Calculated band gaps for crystals of space group R3m

This table reports the band gaps of 9 crystals of space group R3m, calculated with PBEsol using GPAW 26.7.0. The geometries used here come from an earlier relaxation with rev-vdW-DF2. No calculation is involved in the mean atomic mass, which follows from the composition given by the formula. As is usual for PBEsol, the calculated band gaps tend to be smaller than measured ones.

```
crystal    mean atomic mass (u)  band gap (eV)
SrPbPI                   113.17          1.495
SrPbAsI                  124.16          1.347
SrPbSbI                  135.87          1.211
WS2                       82.65          0.968
ScGeSbTe4                107.11          0.296
Mn2BiBr                   99.69          0.000
Mn2PBr                    55.19          0.000
MnBiO3                    62.38          0.000
Mn2AsBr                   66.18          0.000
```

The series SrPbPI 1.495 eV, SrPbAsI 1.347 eV, SrPbSbI 1.211 eV shows a steady fall of the band gap as one element is exchanged for those below it in its group. Crystals with a larger band gap tend to have a higher mean atomic mass as well. One deviation concerns SrPbPI and SrPbSbI, where the band gap is larger for SrPbPI (1.495 eV, compared with 1.211 eV for SrPbSbI) but the mean atomic mass of SrPbPI (113.17 u) is lower than that of SrPbSbI (135.87 u). Averaged over the 3 entries that contain lead, the band gap is 1.351 eV, whereas the remaining crystals average 0.211 eV.